The table below lists the density, lattice parameter a, lattice parameter b and formation energy of 13 crystals of space group I2_12_12_1 that contain phosphorus, as calculated with PET-OMat-S in UPET 0.3.1.

```
crystal,density (g/cm³),a (Å),b (Å),formation energy (eV/atom)
AlGaPN,3.8,4.9886,5.03,-0.60
AlGa3As2P2,4.2,5.6236,5.62,-0.41
CdSnAsP,5.0,6.0591,6.14,-0.11
In4As3P,5.1,6.1321,6.14,-0.23
MgGeAsP,3.5,5.8555,5.94,-0.29
GaBSbP,5.0,5.3181,5.32,0.06
AlIn3P4,4.1,5.8351,5.84,-0.33
GaBP2,3.8,5.0188,5.13,-0.25
AlGaAsP,3.8,5.6155,5.63,-0.46
AlBPN,3.0,4.1697,4.69,-0.45
Al3InAs2P2,3.6,5.7240,5.72,-0.46
AlGa3Sb2P2,4.5,5.8571,5.86,-0.24
ZnGeSbP,4.9,5.7715,5.87,-0.05
```

The table shows a tendency for lattice parameter b and lattice parameter a to increase together, though not without exceptions. One departure from the trend concerns MgGeAsP and AlGa3Sb2P2. With a lattice parameter b of 5.94 Å, MgGeAsP lies above AlGa3Sb2P2 at 5.86 Å, but its lattice parameter a, 5.8555 Å, is smaller than that of AlGa3Sb2P2, 5.8571 Å.